Table of mean nearest-neighbour distance, reflectance at 589 nm and band gap for crystals that contain arsenic

We calculated the mean nearest-neighbour distance, reflectance at 589 nm and band gap of 17 crystals that contain arsenic with r2SCAN. The calculations were run in VASP 6.6.1, and the results are collected in the table below. Unlike the other columns, the mean atomic mass was not calculated but simply taken from the formula.

```
crystal	mean nearest-neighbour distance (Å)	mean atomic mass (u)	reflectance at 589 nm (%)	band gap (eV)
AlAs (wurtzite)	2.46	51	27.5	2.11
Ba3AsPS8 (P3m1)	2.33	60	18.3	1.73
Ba3As2S8 (P-3m1)	2.38	63	19.1	1.58
BAs (zinc blende)	2.07	43	28.1	1.38
CdSiAs2 (I-42d)	2.44	73	40.6	1.08
Mg2ZnAs2 (P3m1)	2.61	53	37.0	0.95
GaAs (wurtzite)	2.45	72	34.7	0.94
ZnBeSn2As4 (I-42m)	2.39	76	41.1	0.47
AlGaSbAs (Pmm2)	2.53	73	37.3	0.45
CaMg2AsN (P4/mmm)	2.35	36	29.8	0.40
MgAs3P (Pc)	2.40	56	36.1	0.36
MgAs4 (P2_1/c)	2.48	65	38.6	0.34
Al7InAs8 (P-3m1)	2.62	56	56.4	0.00
In3SbAsP (Pm)	2.63	95	38.8	0.00
CsZn4AsN2 (P4/mmm)	2.32	62	29.8	0.00
CuAsN2 (P1)	1.83	42	20.2	0.00
Cd2Cu2AsP (P-6m2)	2.54	76	46.2	0.00
```

As a rule, crystals with a higher reflectance at 589 nm also have a larger mean nearest-neighbour distance, though the tendency is not strict. Compare ZnBeSn2As4 with Mg2ZnAs2: the reflectance at 589 nm of ZnBeSn2As4 is higher (41.1 % against 37.0 %), while its mean nearest-neighbour distance is smaller (2.39 Å against 2.61 Å). This runs against the tendency.

The same departure from the tendency also appears for BAs and Ba3As2S8: the reflectance at 589 nm of BAs is higher (28.1 % versus 19.1 %), but its mean nearest-neighbour distance is smaller, at 2.07 Å compared with 2.38 Å. Of the crystals listed, Al7InAs8 has the highest reflectance at 589 nm, at 56.4 %, and Ba3AsPS8 has the lowest reflectance at 589 nm, at 18.3 %. For the 3 crystals that contain nitrogen, the mean reflectance at 589 nm comes to 26.6 %. The remaining crystals give a mean of 35.7 %.